Using VASP, I obtained the mean nearest-neighbour distance and density of 7 crystals that contain gallium at the PBEsol level. These calculated values are listed in the table.

```
crystal              mean nearest-neighbour distance (Å)  density (g/cm³)
NaGaSi2O6 (C2/c)                                  1.7308            3.848
GaIn6P7 (R3m)                                     2.5016            4.697
Ga6AsP2N3 (P3m1)                                  2.0841            5.216
GaInSbAs (Cm)                                     2.5783            5.560
Zn4Ga2O7 (P6_3/mmc)                               1.9568            5.833
GaInTe3 (P6_3/mmc)                                2.8048            5.987
GaIrRe6 (P4/nmm)                                  2.6707           19.760
```

In this set, the density is highest for GaIrRe6 and lowest for NaGaSi2O6, at 19.760 g/cm³ and 3.848 g/cm³ respectively. Crystals with a higher density tend to have a larger mean nearest-neighbour distance as well, although the trend is not strict. I find a departure from this tendency in Zn4Ga2O7 and GaIn6P7. The density is 5.833 g/cm³ for Zn4Ga2O7 and 4.697 g/cm³ for GaIn6P7, so it is higher for Zn4Ga2O7, yet the mean nearest-neighbour distance of Zn4Ga2O7, 1.9568 Å, is smaller than the 2.5016 Å of GaIn6P7.